# Calculated mean nearest-neighbour distance and work function of films with (0001) faces that contain iridium

This table gives the mean nearest-neighbour distance and work function for 7 films with (0001) faces that contain iridium. The values come from calculations with PBE, done in VASP.

```json
[
  {"crystal": "PtRhIr(0001)", "crystal structure": "–", "film": "14 Å, Ir at the surface", "mean nearest-neighbour distance (Å)": 2.69, "work function (eV)": 5.5},
  {"crystal": "NiRhIr(0001)", "crystal structure": "–", "film": "13 Å, Rh at the surface", "mean nearest-neighbour distance (Å)": 2.57, "work function (eV)": 5.2},
  {"crystal": "NiIrRu(0001)", "crystal structure": "–", "film": "13 Å, Ru at the surface", "mean nearest-neighbour distance (Å)": 2.56, "work function (eV)": 5.3},
  {"crystal": "Co3Ir(0001)", "crystal structure": "P6_3/mmc", "film": "6.2 Å", "mean nearest-neighbour distance (Å)": 2.50, "work function (eV)": 5.1},
  {"crystal": "Mn3Al3Ir2(0001)", "crystal structure": "–", "film": "8 Å, Al at the surface", "mean nearest-neighbour distance (Å)": 2.48, "work function (eV)": 4.6},
  {"crystal": "Mg3Mn3Ir2(0001)", "crystal structure": "–", "film": "8 Å, Mg at the surface", "mean nearest-neighbour distance (Å)": 2.46, "work function (eV)": 4.2},
  {"crystal": "Mn3Ir(0001)", "crystal structure": "–", "film": "8 Å, Mn at the surface", "mean nearest-neighbour distance (Å)": 2.38, "work function (eV)": 5.0}
]
```

The table shows a link between the two properties. A larger mean nearest-neighbour distance mostly comes with a larger work function. NiRhIr(0001) and NiIrRu(0001) go against this tendency. The mean nearest-neighbour distance of NiRhIr(0001) is larger, 2.57 Å against 2.56 Å. Yet its work function is smaller, 5.2 eV against 5.3 eV. The work function is largest for PtRhIr(0001), with 5.5 eV. It is smallest for Mg3Mn3Ir2(0001), with 4.2 eV. If only the 3 crystals that contain manganese are counted, the mean work function is 4.6 eV. The other crystals give a mean of 5.3 eV.